We look at 12 oxygen interstitials. Their maximum shift of a host atom and gap between filled and empty levels were calculated with PBEsol. The code was Quantum ESPRESSO.

| crystal | crystal structure | defect | max. shift of a host atom (Å) | gap between filled and empty levels (eV) |
|---|---|---|---|---|
| CaMgO2 | R-3m | O interstitial, cell of 29 atoms | 0.82 | 4.2 |
| MgGa2O4 | spinel | O interstitial, cell of 29 atoms | 0.68 | 2.4 |
| CsAuCl3 | I4/mmm | O interstitial, cell of 31 atoms | 1.09 | 0.3 |
| GeSiC2 | P6_3mc | O interstitial, cell of 33 atoms | 0.39 | 1.7 |
| InP | zinc blende | O interstitial, cell of 33 atoms | 0.53 | 0.6 |
| CdO | wurtzite | O interstitial, −1% biaxial strain in the (0001) plane, cell of 37 atoms | 0.89 | 0.0 |
| Si7Ge | R3m | O interstitial, cell of 33 atoms | 0.36 | 0.4 |
| CaCl2 | fluorite | O interstitial, cell of 25 atoms | 0.71 | 4.1 |
| Ta2O5 | Cmmm | O interstitial, cell of 29 atoms | 0.72 | 2.2 |
| InGaZnO4 | Imma | O interstitial, cell of 29 atoms | 0.81 | 1.2 |
| ZnAl2O4 | spinel | O interstitial, cell of 29 atoms | 0.69 | 3.2 |
| SiGeO4 | Cmmm | O interstitial, +2% biaxial strain in the (001) plane, cell of 25 atoms | 0.69 | 2.7 |

Gap between filled and empty levels does not tell us much about maximum shift of a host atom here. There is no clear pattern.